# How crystals of space group P3m1 that contain selenium differ in minimum direct gap, Young's modulus, elastic constant C11 and formation energy

Here are 11 crystals of space group P3m1 that contain selenium, with their minimum direct gap, Young's modulus, elastic constant C11 and formation energy as calculated with PBEsol using VASP.

| crystal | minimum direct gap (eV) | Young's modulus (GPa) | C11 (GPa) | formation energy (eV/atom) |
|---|---|---|---|---|
| Be3CdSeS3 | 2.08 | 103.42 | 128 | -0.822 |
| Be3Cd3SeS5 | 1.61 | 72.28 | 97 | -0.700 |
| ZnBeCdSe3 | 1.07 | 66.71 | 94 | -0.596 |
| Zn2TeSe | 0.47 | 65.71 | 91 | -0.501 |
| Zn3CdSe4 | 0.80 | 61.81 | 91 | -0.617 |
| Cd5HgSe3S3 | 0.29 | 43.89 | 83 | -0.516 |
| LaYSe3 | 1.61 | 39.77 | 83 | -1.854 |
| MgZn2CdSe4 | 0.95 | 52.38 | 82 | -0.753 |
| Cd3HgSe2S2 | 0.18 | 43.61 | 79 | -0.471 |
| BeCd2SeS2 | 0.88 | 47.99 | 77 | -0.600 |
| Mg2CdTe2Se | 1.09 | 36.44 | 63 | -0.780 |

Looking at elastic constant C11 alone, Be3CdSeS3 leads with 128 GPa, and Mg2CdTe2Se trails with 63 GPa. By and large, the higher the Young's modulus, the higher the elastic constant C11. Not every pair fits. With a Young's modulus of 47.99 GPa, BeCd2SeS2 is ahead of LaYSe3 at 39.77 GPa, but its elastic constant C11 of 77 GPa is lower than the 83 GPa of LaYSe3. On average, the elastic constant C11 comes to 99 GPa for the 4 crystals that contain beryllium, and to 82 GPa for the rest.

Calculations of this kind cannot tell whether all of these crystals can actually be made, and some of them exist only on paper.